Here we look at 16 point defects in crystals that contain aluminium. For each one the table gives distance to the site's neighbours and change in volume per atom, calculated with PET-MAD-S 1.6 using UPET.

```
crystal      crystal structure                      defect  mean distance to neighbours (Å)  change in volume (%)
AlGaIn2N4                 P3m1  Si-doped, cell of 32 atoms                             1.84                -0.874
Al7InP4N4                   Cm                    7.14% Ge                             1.95                 0.353
AlIn5N6                   P3m1                    6.67% Sn                             2.07                -0.129
TiV7Al4C4                   Pm                    14.3% Nb                             2.16                 3.033
ScAlGaN3                  I4mm  Cd-doped, cell of 30 atoms                             2.29                 2.592
AlGa3P4                  P-4m2                    8.33% Zn                             2.34                -0.022
YSc2Al2N5                  R3m                       20% C                             2.37                 2.589
AlGaPN                    Pmm2                    12.5% Si                             2.40                 4.602
Al5GaSb2P4                  Cm   S-doped, cell of 24 atoms                             2.45                -3.312
AlGaSbAs                   R3m  Se-doped, cell of 28 atoms                             2.58                -1.043
YAl2Ge2                  P-3m1  As-doped, cell of 30 atoms                             2.58                -0.042
AlGa3Sb2As2               P3m1  Se-doped, cell of 32 atoms                             2.61                -0.691
Al3Ru4Mo                I4/mmm  Cu-doped, cell of 32 atoms                             2.63                -0.153
Al2GaInSb4                P3m1  Cd-doped, cell of 32 atoms                             2.75                -0.281
Al2NiCu                 P4/mmm  Cd-doped, cell of 32 atoms                             2.79                 2.917
NbAl3                   I4/mmm  Zn-doped, cell of 36 atoms                             2.80                -0.295
```

Zn-doped NbAl3 has the largest distance to the site's neighbours in the table, 2.80 Å. At the other end, Si-doped AlGaIn2N4 has the smallest distance to the site's neighbours, 1.84 Å. Knowing the change in volume per atom of a crystal here tells us little about its distance to the site's neighbours. The two are not clearly related. The 6 crystals that contain nitrogen have a mean distance to the site's neighbours of 2.15 Å. For the rest, the mean is 2.57 Å.